### Calculated mean nearest-neighbour distance, surface energy and work function of films that contain bismuth

This exercise uses 13 films that contain bismuth. Their mean nearest-neighbour distance, surface energy and work function come from calculations with PBEsol in GPAW.

\begin{tabular}{lrrrrr}
\hline
crystal & crystal structure & film & mean nearest-neighbour distance (Å) & surface energy (J/m²) & work function (eV) \\
\hline
YBi(001) & rock salt & 18.7 Å & 3.0857 & 0.57 & 4.13 \\
InBi(001) & P4/nmm & 14.6 Å & 3.0666 & 0.29 & 4.37 \\
BiP(11-20) & R3m & 8.1 Å & 2.6850 & 0.48 & 3.99 \\
PdBi(10-10) & NiAs type & 3.7 Å & 2.7491 & 0.71 & 4.72 \\
Al2GaBi3(010) & Imm2 & 6.7 Å & 2.7476 & 0.51 & 4.43 \\
Ga3Bi2As(010) & Imm2 & 6.5 Å & 2.5798 & 0.47 & 4.42 \\
In2Bi(11-20) & P-6m2 & 8.1 Å & 3.1168 & 0.40 & 3.76 \\
InAu2Bi(11-20) & P-6m2 & 8.8 Å & 2.8157 & 0.70 & 4.31 \\
AuBiTe4(100) & P2/m & 17.6 Å & 2.8000 & 0.23 & 5.09 \\
GaInBi2(001) & P-4m2 & 19.1 Å & 2.9991 & 0.29 & 4.35 \\
NaBi(110) & P4/mmm & 4.8 Å & 3.1974 & 0.29 & 2.92 \\
CuAuSnBi(11-20) & P3m1 & 4.4 Å & 2.5808 & 0.63 & 4.39 \\
BiAs(100) & C2/m & 3.6 Å & 2.7282 & 0.28 & 4.67 \\
\hline
\end{tabular}

The surface energy ranges from 0.23 J/m² for AuBiTe4(100) to 0.71 J/m² for PdBi(10-10). Is the mean nearest-neighbour distance related to the surface energy here? The table shows no clear link.